The density and maximum zone-centre phonon frequency without LO shift reported here for 15 crystals of space group R3m are calculated values. They were obtained with LAMMPS 22 Jul 2025, using Stillinger-Weber.

| crystal | density (g/cm³) | max. phonon at Γ, no LO shift (cm⁻¹) |
|---|---|---|
| ZnHg4Se5 | 7.8 | 309.5 |
| Hg2SeS | 8.0 | 338.6 |
| ZnHg4Te4Se | 7.7 | 264.8 |
| Cd5Se2S3 | 5.2 | 370.3 |
| Cd3HgTe3Se | 6.4 | 234.6 |
| Cd3Hg2Te3Se2 | 6.8 | 238.9 |
| Zn3HgTe3Se | 6.4 | 301.5 |
| Cd5Hg2TeS6 | 5.8 | 371.7 |
| ZnCdTe2 | 5.8 | 265.4 |
| Zn4CdSe4S | 5.2 | 429.6 |
| Zn4CdS5 | 4.3 | 463.1 |
| Cd2Hg2Te3Se | 7.0 | 219.5 |
| Zn3Hg2SeS4 | 6.0 | 450.4 |
| CdHgS2 | 6.3 | 370.5 |
| Hg5Te4Se | 8.1 | 201.5 |

In general, a higher density is accompanied by a lower maximum zone-centre phonon frequency without LO shift. An exception to this trend is Hg2SeS: its density is higher than that of Cd3HgTe3Se (8.0 g/cm³ vs 6.4 g/cm³), yet its maximum zone-centre phonon frequency without LO shift is higher (338.6 cm⁻¹ vs 234.6 cm⁻¹). When the crystals are divided according to whether they contain mercury, the mean density is 6.9 g/cm³ for the 11 that do and 5.1 g/cm³ for those that do not.